A table of shear modulus, mean nearest-neighbour distance, bulk modulus and Debye temperature for crystals of space group I4/mmm

For this exercise we take 15 crystals of space group I4/mmm and tabulate their shear modulus, mean nearest-neighbour distance, bulk modulus and Debye temperature, values that were calculated with MACE-MPA-0 using MACE.

| crystal | shear modulus (GPa) | mean nearest-neighbour distance (Å) | bulk modulus (GPa) | elastic Debye temperature (K) |
|---|---|---|---|---|
| Pt3Re | 132.40 | 2.773 | 324 | 337.29 |
| Hf4TaC5 | 219.58 | 2.279 | 306 | 587.74 |
| Zr2HfN3 | 127.61 | 2.259 | 258 | 537.86 |
| MnFePt6 | 93.79 | 2.773 | 244 | 311.62 |
| CuPt8 | 62.99 | 2.741 | 242 | 242.71 |
| Fe3Ni4Pt | 96.42 | 2.555 | 206 | 443.60 |
| Ba2SrCaTi4O12 | 98.43 | 2.141 | 174 | 619.78 |
| MnCo5Pd2 | 84.76 | 2.601 | 164 | 430.33 |
| Ba4ZrHfTi2O12 | 96.28 | 2.196 | 159 | 526.14 |
| CsRbK2Nb4O12 | 102.31 | 2.216 | 159 | 611.41 |
| MnAl2Ni3 | 53.14 | 2.501 | 157 | 416.71 |
| Al3Fe2 | 97.89 | 2.436 | 149 | 618.89 |
| Ce2CoO4 | 47.21 | 2.088 | 136 | 361.60 |
| Sr4Sb2O | 26.60 | 2.862 | 41 | 250.65 |
| Na2Li4MnCl8 | 13.15 | 2.620 | 25 | 294.85 |

If we order the crystals by Debye temperature, the mean nearest-neighbour distance mostly decreases along the list, so a higher Debye temperature tends to come with a smaller mean nearest-neighbour distance. Al3Fe2 and Ce2CoO4 go against this tendency. Al3Fe2 has the higher Debye temperature (618.89 K against 361.60 K), yet its mean nearest-neighbour distance is larger: 2.436 Å against 2.088 Å. Of all the crystals in the table, Sr4Sb2O has the largest mean nearest-neighbour distance, 2.862 Å, and Ce2CoO4 the smallest, 2.088 Å.

Whether every crystal in the list can be made is not something these calculations reveal, and some of them exist only on paper.